### Fermi velocity and density of states near the Fermi level of crystals of three elements

The table covers 9 crystals of three elements. Its columns give the Fermi velocity and density of states near the Fermi level, computed with r2SCAN in GPAW. Before these calculations, each crystal structure had been relaxed with PBEsol. One column is different: the mean atomic mass is taken from the formula, not from the calculations.

| crystal | mean atomic mass (u) | mean Fermi velocity (×10⁵ m/s) | DOS within 0.2 eV of the Fermi level (states/eV per atom) |
|---|---|---|---|
| TiTaSi2 (P-6m2) | 71.2 | 7.346 | 0.37 |
| MgZn2Ag (Heusler) | 65.7 | 13.311 | 0.22 |
| FeNiTe2 (P-3m1) | 92.4 | 3.218 | 0.84 |
| V2SeS (P-6m2) | 53.2 | 3.171 | 0.82 |
| Cu2NCl (C2) | 44.1 | 3.716 | 0.41 |
| Al2CuPd (P-3m1) | 56.0 | 8.678 | 0.42 |
| HgSnSe2 (R-3m) | 119.3 | 6.768 | 0.36 |
| LiVTe2 (R-3m) | 78.3 | 1.456 | 0.82 |
| InCo2Ge (Heusler) | 76.3 | 5.851 | 0.37 |

Of all the crystals here, MgZn2Ag has the highest Fermi velocity: 13.311 ×10⁵ m/s. At the other end sits LiVTe2, with 1.456 ×10⁵ m/s. On the whole, a crystal with a higher Fermi velocity has a lower density of states near the Fermi level. This is a tendency, not a law. Compare Al2CuPd and InCo2Ge. Al2CuPd has the higher Fermi velocity, 8.678 ×10⁵ m/s against 5.851 ×10⁵ m/s. But its density of states near the Fermi level, 0.42 states/eV per atom, is higher than the 0.37 states/eV per atom of InCo2Ge.